We calculate the refractive index and band gap of 7 crystals that contain zinc with r2SCAN+D3(BJ), using the unnamed code, and collect the results in the table below. The crystal structures were relaxed with r2SCAN before these calculations. The formula alone fixes the mean atomic mass, so this column does not come from the calculations.

```
crystal     structure  long-wavelength refractive index  band gap (eV)  mean atomic mass (u)
ZnGeO3            R-3                               2.0            3.2                 37.20
ZnGeO3            R3c                               2.1            2.5                 37.20
Mg2Zn3CdO6         Cm                               2.0            1.6                 37.76
ZnS               R3m                               2.3            2.8                 48.72
Zn2BeSe2S        P3m1                               2.4            2.5                 54.96
HfZnO3            R-3                               2.1            4.6                 58.37
Zn2CdSe2S        P3m1                               2.5            1.7                 72.20
```

Averaged over the 3 crystals that contain sulfur, the refractive index comes to 2.4. The other crystals give a mean of 2.0. As the mean atomic mass rises, the refractive index tends to rise too. The tendency breaks for Mg2Zn3CdO6 and ZnGeO3 (R3c). With 37.76 u against 37.20 u, the mean atomic mass of Mg2Zn3CdO6 is higher, yet its refractive index (2.0) is lower than that of ZnGeO3 (R3c) (2.1).